**Calculated mean nearest-neighbour distance, effective electron mass and minimum direct gap for crystals of space group P6_3/mmc**

The table below lists the mean nearest-neighbour distance, effective electron mass and minimum direct gap of 12 crystals of space group P6_3/mmc, all calculated with PBEsol in VASP.

| crystal | mean nearest-neighbour distance (Å) | electron mass (mₑ) | minimum direct gap (eV) |
|---|---|---|---|
| K5AuAs2 | 2.98 | 0.230 | 0.4 |
| KBeSb | 2.82 | 0.465 | 1.1 |
| LiTaTe2 | 2.81 | 0.401 | 1.0 |
| KLiSe2 | 2.78 | 0.516 | 0.9 |
| NaNbSe2 | 2.68 | 0.493 | 1.2 |
| Li3P | 2.46 | 0.286 | 2.0 |
| LiAlC | 2.18 | 0.322 | 2.1 |
| Sr3ReH7 | 2.04 | 0.955 | 0.9 |
| Zn4AlInO7 | 1.96 | 0.219 | 1.2 |
| LiScO2 | 1.86 | 0.564 | 3.7 |
| LiBC | 1.84 | 0.179 | 1.3 |
| GeO2 | 1.72 | 0.328 | 2.9 |

The largest mean nearest-neighbour distance in the table belongs to K5AuAs2 (2.98 Å). The smallest belongs to GeO2 (1.72 Å). Looking down the columns, crystals with a larger minimum direct gap usually show a smaller mean nearest-neighbour distance. NaNbSe2 and Sr3ReH7 go against the trend. The minimum direct gap is larger for NaNbSe2 (1.2 eV versus 0.9 eV), but the mean nearest-neighbour distance of NaNbSe2 (2.68 Å) is larger than that of Sr3ReH7 (2.04 Å).